# Table of maximum gap near the Fermi level, distance to the site's neighbours and change in volume per atom for point defects in crystals that contain aluminium

The table lists maximum gap near the Fermi level, distance to the site's neighbours and change in volume per atom for 7 point defects in crystals that contain aluminium, calculated with PBEsol in GPAW.

| crystal | crystal structure | defect | max. gap near the Fermi level (eV) | mean distance to neighbours (Å) | change in volume (%) |
|---|---|---|---|---|---|
| AlAs | wurtzite | Te-doped, cell of 36 atoms | 1.497 | 2.6924 | 1.4 |
| Al3As2P | P3m1 | Ge-doped, cell of 24 atoms | 0.730 | 2.4642 | 0.2 |
| Al5GaAsP5 | Cm | 20% S | 1.355 | 2.4013 | -1.1 |
| AlGa4As5 | Imm2 | Ge-doped, cell of 30 atoms | 0.397 | 2.5020 | 1.1 |
| AlP | zinc blende | Ge-doped, cell of 32 atoms | 1.086 | 2.4424 | 1.0 |
| Ga3AlAs4 | Amm2 | 6.25% Ge | 0.504 | 2.4480 | 0.1 |
| Al6As5P | P3m1 | In-doped, cell of 36 atoms | 1.218 | 2.5933 | 1.1 |

The table shows no clear relation between change in volume per atom and maximum gap near the Fermi level. Te-doped AlAs has the largest maximum gap near the Fermi level in the table (1.497 eV), and Ge-doped AlGa4As5 has the smallest maximum gap near the Fermi level (0.397 eV).